# Density, effective hole mass and mean nearest-neighbour distance of crystals of space group C2/m

Here we turn to 6 crystals of space group C2/m. Their density, effective hole mass and mean nearest-neighbour distance, as calculated with PBEsol in GPAW, are listed in the table that follows.

| crystal | density (g/cm³) | hole mass (mₑ) | mean nearest-neighbour distance (Å) |
|---|---|---|---|
| Rb2GeSe3 | 3.9 | 1.523 | 2.6952 |
| Sr2MgB2Se6 | 4.4 | 0.504 | 2.2210 |
| SiGe3 | 4.6 | 0.086 | 2.4159 |
| K2NaN9 | 1.8 | 2.324 | 1.5613 |
| Ti3SiO8 | 4.3 | 2.168 | 1.8554 |
| K4CuAgP2 | 3.1 | 1.857 | 2.7944 |

The density is highest for SiGe3, where it reaches 4.6 g/cm³, and lowest for K2NaN9, where it comes to 1.8 g/cm³. The table suggests that the density generally runs against the effective hole mass: crystals whose effective hole mass is larger mostly have a density that is lower. Ti3SiO8 is one case that doesn't fit. Its effective hole mass of 2.168 mₑ is larger than the 1.523 mₑ of Rb2GeSe3. Its density of 4.3 g/cm³ is higher than the 3.9 g/cm³ of Rb2GeSe3.